This page collects outward shift of the neighbours and defect formation energy for 11 germanium vacancies. All values come from PET-OMAD-S calculations in UPET.

```
crystal     crystal structure                                                                  defect  mean outward shift of neighbours (Å)  defect formation energy (eV)
Ge7Sn                   I-42m                              Ge vacancy (site 3 of 3), cell of 31 atoms                                 -0.46                         1.927
GeTe                      R3m  Ge vacancy, −1.5% biaxial strain in the (0001) plane, cell of 31 atoms                                 -0.01                         0.405
Si2GeC                     Pm                              Ge vacancy (site 1 of 2), cell of 31 atoms                                  0.19                         1.188
SiGe9                     R3m                              Ge vacancy (site 5 of 9), cell of 39 atoms                                 -0.39                         2.082
La2ZnPtGe2              P-6m2                             Ge vacancy (next to 3 Pt), cell of 23 atoms                                  0.05                         2.068
Ge3Sn                  P6_3mc                    Ge vacancy (next to 1 Ge and 3 Sn), cell of 31 atoms                                 -0.43                         1.284
WMoSi2Ge2                P4mm               Ge vacancy (next to 1 Mo, 5 Si and 4 W), cell of 23 atoms                                 -0.05                         1.919
Si3Ge5                   P3m1                              Ge vacancy (site 4 of 5), cell of 31 atoms                                 -0.34                         2.374
Ti2SiGe                  C2/m                                            Ge vacancy, cell of 31 atoms                                 -0.03                         2.127
Si2GeN4                   R3m                              Ge vacancy (4-fold site), cell of 27 atoms                                  0.11                         9.018
Ta6GeSn                  Pm-3                                            Ge vacancy, cell of 31 atoms                                  0.01                         4.450
```

- Across the table, defect formation energy and outward shift of the neighbours vary without a clear pattern between them.
- Compare the Ge vacancy in SiGe9 and the Ge vacancy in La2ZnPtGe2: almost equal in defect formation energy (2.082 eV, 2.068 eV), they part clearly in outward shift of the neighbours (-0.39 Å, 0.05 Å).
- On average, the outward shift of the neighbours comes to -0.29 Å for the 3 crystals that contain tin and to -0.06 Å for the rest.

Defect energies on this page are for neutral defects, with atoms exchanged with the pure elements.